## Point defects in crystals that contain sulfur: change in volume per atom and substitution energy

Here are the calculated change in volume per atom and substitution energy of 14 point defects in crystals that contain sulfur. Method: MACE-MPA-0, run in MACE.

| crystal | crystal structure | defect | change in volume (%) | substitution energy (eV) |
|---|---|---|---|---|
| Co3Sn2S2 | R-3m | Bi-doped, cell of 28 atoms | 1.1 | 0.544 |
| Sn4Se3S5 | R3m | Al-doped, cell of 24 atoms | -1.7 | -0.862 |
| GeSnTeS | R3m | In-doped, cell of 28 atoms | -0.3 | 0.036 |
| CoS2 | Pa-3 | Cl-doped, cell of 24 atoms | 1.0 | 0.175 |
| MgZnCd2S4 | P3m1 | Ga-doped, cell of 32 atoms | 0.3 | 0.630 |
| Cd2SeS | P-4m2 | I-doped, +3% biaxial strain in the (001) plane, cell of 32 atoms | 2.2 | 0.412 |
| ZnS | zinc blende | As-doped, cell of 32 atoms | 1.2 | 2.050 |
| SiGeS4 | I-4 | B-doped, cell of 30 atoms | -2.9 | 0.628 |
| WSBr | F-43m | V-doped, cell of 24 atoms | 0.0 | -1.510 |
| PbS | I4/mmm | Cl-doped, −0.5% biaxial strain in the (001) plane, cell of 32 atoms | 0.4 | -0.581 |
| Na3SbSeS3 | R3m | Sn-doped, cell of 32 atoms | 0.9 | -0.246 |
| SrLiSbS3 | P2_1/c | Co-doped, cell of 24 atoms | -2.2 | 2.757 |
| MgCo2S4 | spinel | I-doped, cell of 28 atoms | 2.2 | 1.151 |
| Sc2ZrAs2S2 | Pmmm | Se-doped, cell of 28 atoms | 0.7 | 0.193 |

Knowing the substitution energy of a crystal here does not tell much about its change in volume per atom. With 0.630 eV and 0.628 eV, Ga-doped MgZnCd2S4 and B-doped SiGeS4 are nearly equal in substitution energy. Their change in volume per atom is not: 0.3 % versus -2.9 %. The mean change in volume per atom is 1.4 % for the 3 crystals that contain cobalt and -0.1 % for the rest. We treat the defects as neutral. Atoms are exchanged with the pure elements.